## Computed values of Debye temperature, volume per atom and elastic constant C44 for crystals of three elements

We start with 19 crystals of three elements. Their Debye temperature, volume per atom and elastic constant C44 were calculated with PET-MAD-S 1.6 in UPET, and the table shows the results.

```
crystal                elastic Debye temperature (K)  volume per atom (Å³)  C44 (GPa)
InIrBi (half-Heusler)                         191.51                23.124       30.6
Al3CuPt (P3m1)                                440.22                15.385       71.0
K4CdAs2 (R-3m)                                158.73                38.396        3.2
BaPtSn (P2_13)                                154.01                30.517       17.8
Ta2SiC (R-3m)                                 360.92                13.733       87.2
Zn7Se3S4 (R3m)                                317.59                20.904       28.2
HgPbS2 (P4/mmm)                               201.17                24.081       18.8
MgZnSe2 (P-6m2)                               251.25                23.397       28.1
Ta6CN2 (P312)                                 392.75                13.453      154.5
TaWGe (P3m1)                                  291.10                16.969       88.5
NaBO2 (I-42d)                                 878.41                 8.432      107.3
Si5GeSn2 (P3m1)                               345.02                23.587       31.6
TiAl2Ag (P4/mmm)                              362.94                16.143       59.1
GaAg2Sn (P-6m2)                               117.19                19.662        3.4
Mg3GaAs (Pm-3m)                               260.17                24.840        7.3
Zn3Te2Se (P3m1)                               240.16                26.566       23.3
CdPbSe2 (R-3m)                                198.60                26.060       28.1
Ga2BP3 (P3m1)                                 531.05                17.235       62.6
Cu4Br3Cl (Pm-3m)                              167.26                18.394        8.6
```

The elastic constant C44 ranges from 3.2 GPa for K4CdAs2 up to 154.5 GPa for Ta6CN2. The elastic constant C44 follows the Debye temperature fairly well here. In most pairs of crystals, the one with the higher Debye temperature also has the higher elastic constant C44. One exception is worth pointing out: Mg3GaAs has a higher Debye temperature than InIrBi (260.17 K against 191.51 K), but its elastic constant C44 is lower, 7.3 GPa compared with 30.6 GPa. We see a further exception when TiAl2Ag is compared with TaWGe. Here TiAl2Ag has the higher Debye temperature, 362.94 K against 291.10 K for TaWGe. Its elastic constant C44, however, is lower: 59.1 GPa for TiAl2Ag and 88.5 GPa for TaWGe. Averaged over the 3 crystals that contain tantalum, the elastic constant C44 is 110.1 GPa. For the remaining crystals the average is 33.1 GPa.